PBEsol calculations in CP2K 2026.2 supplied the lattice parameter a and bulk modulus of the 7 crystals with the cubic Laves structure in the following table. The column of mean atomic mass derives from the formula alone, not from the calculations.

| crystal | mean atomic mass (u) | a (Å) | bulk modulus (GPa) |
|---|---|---|---|
| ZrAl2 | 48.4 | 7.4775 | 117.8 |
| HfW2 | 182.1 | 7.5512 | 235.7 |
| ScAl2 | 33.0 | 7.5552 | 90.9 |
| ZrW2 | 153.0 | 7.5980 | 227.1 |
| LuAl2 | 76.3 | 7.6855 | 87.7 |
| YAl2 | 47.6 | 7.8319 | 82.2 |
| LaAl2 | 64.3 | 8.1177 | 68.2 |

The bulk modulus and the lattice parameter a broadly run against each other: crystals whose bulk modulus is higher mostly have a smaller lattice parameter a. HfW2 and ZrAl2 do not fit the pattern. With 235.7 GPa, HfW2 has a higher bulk modulus than ZrAl2 with 117.8 GPa, yet the lattice parameter a of HfW2 (7.5512 Å) is larger than that of ZrAl2 (7.4775 Å). Replacing one element by the next member down its group lowers the bulk modulus each time (ScAl2 90.9 GPa, YAl2 82.2 GPa, LaAl2 68.2 GPa).